The table below lists the Young's modulus and lattice parameter b of 9 crystals of space group Pmc2_1 that contain nitrogen, all calculated with PBEsol in VASP.

| crystal | Young's modulus (GPa) | b (Å) |
|---|---|---|
| B2PN | 499 | 5.021 |
| InAlN2 | 206 | 5.760 |
| GaInN2 | 194 | 5.844 |
| AlBAsN | 176 | 5.889 |
| AlGaPN | 168 | 6.038 |
| Al2PN | 164 | 6.039 |
| ScInN2 | 119 | 6.100 |
| GaInAsN | 108 | 6.589 |
| AlTlPN | 107 | 6.418 |

As a general tendency, where the lattice parameter b is larger, the Young's modulus is lower. Compare GaInAsN with AlTlPN. The lattice parameter b of GaInAsN is larger (6.589 Å against 6.418 Å), while its Young's modulus is higher (108 GPa against 107 GPa).

It should be borne in mind that such calculations cannot tell us whether every one of these crystals can be made. Some exist only on paper.